For 7 crystals that contain nitrogen, I give the volume per atom, formation energy, density and minimum optical phonon frequency below. These are calculated values, obtained with PET-OMAD-S+D3(BJ) as implemented in UPET.

```
crystal,structure,volume per atom (Å³),formation energy (eV/atom),density (g/cm³),min. optical phonon at Γ (cm⁻¹)
Be2GaN2Cl,P-6m2,9.6,-0.6375,4.34,-178.1
Si5PbN8,Pm,11.2,-0.8226,4.88,67.8
ScInN2,I4_1/amd,11.6,-1.0349,6.72,148.4
AlGa2B3N6,P-6,11.8,-0.7238,3.33,-194.9
Y3Sc2InN6,P-3m1,12.6,-1.7086,6.09,79.6
Ge3Sn3N8,P-6,13.7,-0.0407,5.95,-132.3
Zn2NCl,R3m,15.7,-0.3429,4.77,54.9
```

The density and the minimum optical phonon frequency tend to rise together in this table. Compare Ge3Sn3N8 with Si5PbN8: Ge3Sn3N8 has the higher density (5.95 g/cm³ versus 4.88 g/cm³), but a minimum optical phonon frequency (−132.3 cm⁻¹) that is lower than that of Si5PbN8 (67.8 cm⁻¹). Of all entries, ScInN2 shows the highest minimum optical phonon frequency, 148.4 cm⁻¹. At the other end is AlGa2B3N6, with −194.9 cm⁻¹.

A negative phonon frequency in the table denotes an imaginary one. It indicates that the structure, in this form, is not stable.